## Maximum shift of a host atom, outward shift of the neighbours and defect formation energy calculated for cadmium vacancies

For 10 cadmium vacancies, the maximum shift of a host atom, outward shift of the neighbours and defect formation energy were obtained from PBE calculations carried out in VASP, and the results are compiled below.

<table>
<tr><th>crystal</th><th>crystal structure</th><th>defect</th><th>max. shift of a host atom (Å)</th><th>mean outward shift of neighbours (Å)</th><th>defect formation energy (eV)</th></tr>
<tr><td>Zn2CdTe3</td><td>Cm</td><td>Cd vacancy (site 1 of 2), cell of 35 atoms</td><td>0.34</td><td>−0.28</td><td>2.20</td></tr>
<tr><td>ZnCdHgTe3</td><td>Imm2</td><td>Cd vacancy, cell of 29 atoms</td><td>0.32</td><td>−0.25</td><td>2.26</td></tr>
<tr><td>ZnCd5Se5S</td><td>P3m1</td><td>Cd vacancy (site 3 of 5), cell of 35 atoms</td><td>0.24</td><td>−0.22</td><td>3.20</td></tr>
<tr><td>Zn3Cd2SeS4</td><td>R3m</td><td>Cd vacancy (site 2 of 2), cell of 29 atoms</td><td>0.19</td><td>−0.17</td><td>3.63</td></tr>
<tr><td>Cd3SeS2</td><td>P3m1</td><td>Cd vacancy (next to 1 S and 3 Se), cell of 23 atoms</td><td>0.18</td><td>−0.15</td><td>3.38</td></tr>
<tr><td>MgZn2CdS4</td><td>P3m1</td><td>Cd vacancy, cell of 31 atoms</td><td>0.18</td><td>−0.15</td><td>3.66</td></tr>
<tr><td>Cd8TeSe7</td><td>Cm</td><td>Cd vacancy (site 7 of 8), cell of 31 atoms</td><td>0.22</td><td>−0.13</td><td>3.24</td></tr>
<tr><td>Cd6Se5S</td><td>P3m1</td><td>Cd vacancy (site 5 of 6), cell of 35 atoms</td><td>0.15</td><td>−0.12</td><td>3.49</td></tr>
<tr><td>CdS</td><td>zinc blende</td><td>Cd vacancy, cell of 31 atoms</td><td>0.07</td><td>−0.07</td><td>4.05</td></tr>
<tr><td>MgZnCd2Se4</td><td>I-4</td><td>Cd vacancy (site 2 of 2), cell of 31 atoms</td><td>0.08</td><td>−0.03</td><td>3.43</td></tr>
</table>

A larger maximum shift of a host atom is generally accompanied by a lower defect formation energy, although the trend is not strict. An exception is provided by the Cd vacancy in MgZn2CdS4 and the Cd vacancy in MgZnCd2Se4: the Cd vacancy in MgZn2CdS4 has the larger maximum shift of a host atom (0.18 Å against 0.08 Å), yet its defect formation energy is higher (3.66 eV against 3.43 eV).